Calculations with PBEsol, carried out in VASP, yielded the distance to the site's neighbours and change in volume per atom of the 12 indium-doped crystals that contain antimony shown in the table.

<table>
<tr><th>crystal</th><th>crystal structure</th><th>defect</th><th>mean distance to neighbours (Å)</th><th>change in volume (%)</th></tr>
<tr><td>Ga3Sb2As</td><td>Imm2</td><td>In-doped, cell of 30 atoms</td><td>2.72</td><td>1.405</td></tr>
<tr><td>Ge2Sb2Te5</td><td>Cm</td><td>In-doped, cell of 36 atoms</td><td>3.04</td><td>0.116</td></tr>
<tr><td>AlSb</td><td>zinc blende</td><td>In-doped, cell of 32 atoms</td><td>2.80</td><td>1.002</td></tr>
<tr><td>MgSnSb2</td><td>R3m</td><td>In-doped, cell of 28 atoms</td><td>2.88</td><td>−0.051</td></tr>
<tr><td>K2Hg2BiSb</td><td>P-6m2</td><td>In-doped, cell of 24 atoms</td><td>2.84</td><td>0.433</td></tr>
<tr><td>AlGa2Sb2As</td><td>P2_1</td><td>In-doped, cell of 24 atoms</td><td>2.76</td><td>1.682</td></tr>
<tr><td>GaAlSb2</td><td>Pm</td><td>In-doped, cell of 24 atoms</td><td>2.78</td><td>1.674</td></tr>
<tr><td>Mg3BiSb</td><td>P3m1</td><td>In-doped, −0.8% biaxial strain in the (0001) plane, cell of 30 atoms</td><td>3.17</td><td>0.632</td></tr>
<tr><td>Na2LiSbO4</td><td>P-6m2</td><td>In-doped, −1% biaxial strain in the (0001) plane, cell of 32 atoms</td><td>2.07</td><td>2.300</td></tr>
<tr><td>ZnSnSb2</td><td>I-42d</td><td>In-doped, cell of 32 atoms</td><td>2.80</td><td>−0.489</td></tr>
<tr><td>AlGa2SbAs2</td><td>Imm2</td><td>In-doped, cell of 30 atoms</td><td>2.63</td><td>1.406</td></tr>
<tr><td>Ga6SbAs5</td><td>P3m1</td><td>In-doped, cell of 36 atoms</td><td>2.61</td><td>1.190</td></tr>
</table>

The largest change in volume per atom in the table is found for In-doped Na2LiSbO4 (2.300 %), the smallest for In-doped ZnSnSb2 (−0.489 %). As a rule, crystals whose change in volume per atom is larger have a smaller distance to the site's neighbours. An exception is formed by In-doped Mg3BiSb and In-doped ZnSnSb2: In-doped Mg3BiSb has the larger change in volume per atom (0.632 % against −0.489 %), yet its distance to the site's neighbours is larger (3.17 Å against 2.80 Å).